The table lists minimum direct gap, density and volume per atom for 13 crystals of space group R-3m, calculated with rev-vdW-DF2 in CP2K. Unlike the other values, the mean atomic mass is not computed. It is derived from the formula.

| crystal | mean atomic mass (u) | minimum direct gap (eV) | density (g/cm³) | volume per atom (Å³) |
|---|---|---|---|---|
| Pb4Te3Se | 161.32 | 0.77 | 7.820 | 34.258 |
| Bi2Te2S | 141.04 | 0.26 | 7.160 | 32.711 |
| Pb5Te2Se3 | 152.81 | 0.53 | 7.762 | 32.690 |
| CdBr2 | 90.74 | 2.65 | 5.067 | 29.740 |
| NaInBr4 | 76.24 | 1.19 | 4.264 | 29.687 |
| Bi2S3 | 102.83 | 0.49 | 6.462 | 26.423 |
| Na4HgP2 | 50.64 | 0.99 | 3.205 | 26.241 |
| LuTlS2 | 110.87 | 2.42 | 7.406 | 24.860 |
| NaInCl4 | 46.60 | 2.08 | 3.171 | 24.403 |
| SnS2 | 60.94 | 1.09 | 4.354 | 23.243 |
| NaInF4 | 35.63 | 4.05 | 4.485 | 13.193 |
| Li4NCl | 12.87 | 1.82 | 1.659 | 12.885 |
| AlIn3N4 | 53.43 | 0.56 | 7.441 | 11.924 |

Crystals with a higher mean atomic mass mostly have a larger volume per atom as well. LuTlS2 and NaInBr4 depart from this. The mean atomic mass of LuTlS2 is higher (110.87 u against 76.24 u), but its volume per atom is smaller (24.860 Å³ against 29.687 Å³). A further exception is SnS2. Its mean atomic mass of 60.94 u is higher than that of Na4HgP2 (50.64 u), but its volume per atom of 23.243 Å³ is smaller than the 26.241 Å³ of Na4HgP2. Of the crystals listed, 3 contain tellurium. Their mean volume per atom is 33.220 Å³, against 22.260 Å³ for the others. Volume per atom ranges from 11.924 Å³ for AlIn3N4 to 34.258 Å³ for Pb4Te3Se.